The table lists the effective hole mass and minimum direct gap of 10 crystals that contain lead, calculated with LDA in GPAW. Structural relaxation preceded these calculations and used rev-vdW-DF2. The column of mean atomic mass is taken from the formula of each crystal.

```
crystal    structure  mean atomic mass (u)  hole mass (mₑ)  minimum direct gap (eV)
SiPbS2F2      Pmn2_1                  56.2            1.35                     2.08
GePbO2          P4mm                  78.0            1.10                     1.84
BePbS2          P3m1                  70.1            0.53                     1.42
CdPbSe2         P3m1                 119.4            0.71                     0.94
ZnPbSeS        P-6m2                  95.9            1.17                     0.93
ZnPb3O4           Cm                  93.9            0.47                     0.77
Pb2SeS          Amm2                 131.4            0.21                     0.76
ZnPbSe2         P3m1                 107.6            0.51                     0.70
HgPbSe2         P3m1                 141.4            0.55                     0.50
Pb4TeSe2S         Pm                 143.3            0.23                     0.36
```

Crystals with a larger minimum direct gap tend to have a larger effective hole mass, though not in every case. One exception is ZnPb3O4. It has a larger minimum direct gap than HgPbSe2, 0.77 eV against 0.50 eV, but a smaller effective hole mass, 0.47 mₑ against 0.55 mₑ. The series ZnPbSe2 0.51 mₑ, CdPbSe2 0.71 mₑ, HgPbSe2 0.55 mₑ changes a single element down its group, and the effective hole mass changes direction along the way. The largest effective hole mass is found for SiPbS2F2 and the smallest for Pb2SeS, with 1.35 mₑ and 0.21 mₑ. With almost equal minimum direct gap, 0.94 eV for CdPbSe2 and 0.93 eV for ZnPbSeS, the two differ clearly in effective hole mass: 0.71 mₑ against 1.17 mₑ.

Whether each of these crystals can be made is not settled by such calculations. Some of them exist only on paper.